For 13 crystals that contain rhodium, we calculated the density of states near the Fermi level and volume per atom with PBE, using Quantum ESPRESSO, and collect the results here.

```
crystal      structure  DOS within 0.2 eV of the Fermi level (states/eV per atom)  volume per atom (Å³)
CuRh         NiAs type                                                      1.432                 13.25
RhRu3             Cmcm                                                      1.058                 13.81
ZrRh         CsCl type                                                      0.967                 17.86
RhRe            P4/mmm                                                      0.948                 14.37
TiRh3       Cu3Au type                                                      0.918                 14.26
Rh6WMo           P-6m2                                                      0.816                 14.33
Cu6PtRh          P-6m2                                                      0.594                 12.73
AuRhPb4           I422                                                      0.538                 24.70
CdRh2Pb3          Fmm2                                                      0.538                 22.00
AlCuAgRh         F-43m                                                      0.458                 14.52
CdRh2Ge3          Fmm2                                                      0.451                 17.02
LiIn2Rh        Heusler                                                      0.386                 17.31
Al4CoRhIr2      P4/mmm                                                      0.248                 13.22
```

In this set, the volume per atom is largest for AuRhPb4 (24.70 Å³) and smallest for Cu6PtRh (12.73 Å³). Within this set, density of states near the Fermi level and volume per atom appear unrelated. For the 3 crystals that contain copper, the mean volume per atom is 13.50 Å³, compared with 16.89 Å³ for all other entries.